**Calculated values of lattice parameter a and density for crystals of space group Pm-3n that contain germanium**

The following table gives the lattice parameter a and density for 8 crystals of space group Pm-3n that contain germanium. These values come from PET-OMat-S calculations carried out in UPET. The mean atomic mass follows from the formula alone and does not depend on the calculations.

```
crystal  mean atomic mass (u)   a (Å)  density (g/cm³)
TaGe3                   99.71  5.1586              9.6
MoGe3                   78.46  5.0539              8.1
NbGe3                   77.70  5.1649              7.5
VGe3                    67.21  5.0827              6.8
TiGe3                   66.44  5.1573              6.4
Cr3Ge                   57.15  4.5813              7.9
V3Ge                    56.36  4.7638              6.9
Ti3Ge                   54.06  5.0454              5.6
```

NbGe3 has the largest lattice parameter a in the table, and Cr3Ge has the smallest lattice parameter a. Where the lattice parameter a is larger, the mean atomic mass is usually higher too. Compared with MoGe3, TiGe3 has a larger lattice parameter a (5.1573 Å against 5.0539 Å) but a lower mean atomic mass (66.44 u against 78.46 u), contrary to the trend. In the series VGe3 5.0827 Å, NbGe3 5.1649 Å, TaGe3 5.1586 Å, the lattice parameter a does not change in one direction down the group. MoGe3 and Ti3Ge have nearly the same lattice parameter a (5.0539 Å and 5.0454 Å) but clearly different values of the mean atomic mass (78.46 u and 54.06 u).